Each row is one of 15 crystals of two elements. The columns give the mean nearest-neighbour distance and Poisson's ratio. These were calculated in CP2K with LDA.

```
crystal,mean nearest-neighbour distance (Å),Poisson's ratio
LaTe (CsCl type),3.354,0.2816
In2Te5 (I4/m),2.843,0.2127
ZnAg (CsCl type),2.677,0.3953
InSe (P6_3/mmc),2.628,0.2845
NiTe2 (Pa-3),2.596,0.3133
SbAs3 (Pm),2.567,0.2596
VSe2 (CdI2 type),2.445,0.2212
NiGe2 (fluorite),2.427,0.3740
SiGe3 (P-4m2),2.389,0.2026
SiGe (Pmm2),2.364,0.2095
Si3C (P3m1),2.002,0.2685
MgB2 (P6/mmm),2.001,0.1740
AlN (wurtzite),1.872,0.2400
GeC3 (P-4m2),1.700,0.1493
BN (zinc blende),1.552,0.1170
```

The mean nearest-neighbour distance and the Poisson's ratio tend to rise together. A larger mean nearest-neighbour distance mostly goes with a higher Poisson's ratio. The tendency does not hold for In2Te5 and NiGe2. The mean nearest-neighbour distance of In2Te5 is larger (2.843 Å, against 2.427 Å for NiGe2). Its Poisson's ratio is lower (0.2127, against 0.3740).

A further exception is SiGe3 compared with AlN. The mean nearest-neighbour distance of SiGe3 is larger, 2.389 Å compared with 1.872 Å. Yet its Poisson's ratio, 0.2026, is lower than the 0.2400 of AlN. The Poisson's ratio is highest for ZnAg (0.3953) and lowest for BN (0.1170). NiGe2 and SiGe3 have nearly the same mean nearest-neighbour distance, 2.427 Å and 2.389 Å. Their Poisson's ratio differs clearly: 0.3740 against 0.2026.